# Ionisation energy, minimum direct gap and surface energy for a set of films that contain oxygen

The table below lists the ionisation energy, minimum direct gap and surface energy of 10 films that contain oxygen, which we calculate with LDA in GPAW.

| crystal | crystal structure | film | ionisation energy (eV) | minimum direct gap (eV) | surface energy (J/m²) |
|---|---|---|---|---|---|
| HfO2(001) | rutile | 6.4 Å | 6.757 | 4.230 | 1.93 |
| ScTaO4(001) | P2/c | 7.6 Å | 6.800 | 2.933 | 1.74 |
| LuOF(0001) | R-3m | 12.4 Å | 6.864 | 4.836 | 1.30 |
| HfGeO4(100) | Cmmm | 12.9 Å | 8.171 | 1.246 | 1.21 |
| CaZrO3(11-20) | P3m1 | 7.1 Å | 4.829 | 3.644 | 1.14 |
| MgSnO3(0001) | R-3 | 9.3 Å | 6.312 | 3.286 | 1.13 |
| Ta2O5(001) | C2/m | 3.4 Å | 5.527 | 0.932 | 1.09 |
| GeO2(0001) | P3_121 | 7.5 Å | 8.464 | 2.842 | 0.98 |
| CaHfO2F2(11-20) | R3m | 3.7 Å | 6.519 | 4.720 | 0.75 |
| CO2(100) | P4_12_12 | 8.0 Å | 8.426 | 4.357 | 0.50 |

The surface energy ranges from 0.50 J/m² for CO2(100) to 1.93 J/m² for HfO2(001). Across the table, the ionisation energy gives no clear indication of the surface energy. With 6.757 eV and 6.864 eV, the ionisation energy of HfO2(001) and LuOF(0001) is almost equal, while the surface energy is 1.93 J/m² for HfO2(001) and 1.30 J/m² for LuOF(0001).